**Calculated band gap, effective electron mass and volume per atom for crystals that contain chlorine**

This memo covers 12 crystals that contain chlorine. For each one the table gives band gap, effective electron mass and volume per atom, as calculated with PBE+D3 in SIESTA 5.4.2. Expect the PBE+D3 band gaps to sit somewhat below measured values, as they usually do.

```
crystal              band gap (eV)  electron mass (mₑ)  volume per atom (Å³)
Rb4Cl3F (Pm-3m)                4.4                0.46                 34.50
Cd2Bi2BrClO4 (Pm)              2.8                0.58                 20.47
NaAgBrCl (R3m)                 2.5                0.30                 23.78
BaClF (P4/nmm)                 5.9                0.63                 23.05
Cs2CdSnBr5Cl (Amm2)            0.7                0.28                 35.63
Rb2ClF (P4/mmm)                4.7                0.47                 31.19
Cs2SnPbBr5Cl (Amm2)            0.9                0.16                 39.22
Rb4ClF3 (Pm-3m)                5.0                0.48                 27.61
KNaLi2I2Cl2 (R3m)              3.5                0.40                 27.12
CaCdCl4 (C2/m)                 3.7                0.48                 26.27
BaCaCl2F2 (R3m)                6.0                0.53                 23.50
Na6CdCl8 (Fm-3m)               4.3                0.54                 23.84
```

Sorting by volume per atom mostly sorts by effective electron mass in reverse: crystals with a larger volume per atom generally show a smaller effective electron mass. Compare Rb4ClF3 with NaAgBrCl: Rb4ClF3 has the larger volume per atom, 27.61 Å³ against 23.78 Å³, and still its effective electron mass is larger, 0.48 mₑ against 0.30 mₑ. For NaAgBrCl and Na6CdCl8 the volume per atom is almost equal (23.78 Å³ vs. 23.84 Å³), whereas the effective electron mass is clearly different (0.30 mₑ vs. 0.54 mₑ). The effective electron mass is largest for BaClF, at 0.63 mₑ, and smallest for Cs2SnPbBr5Cl, at 0.16 mₑ.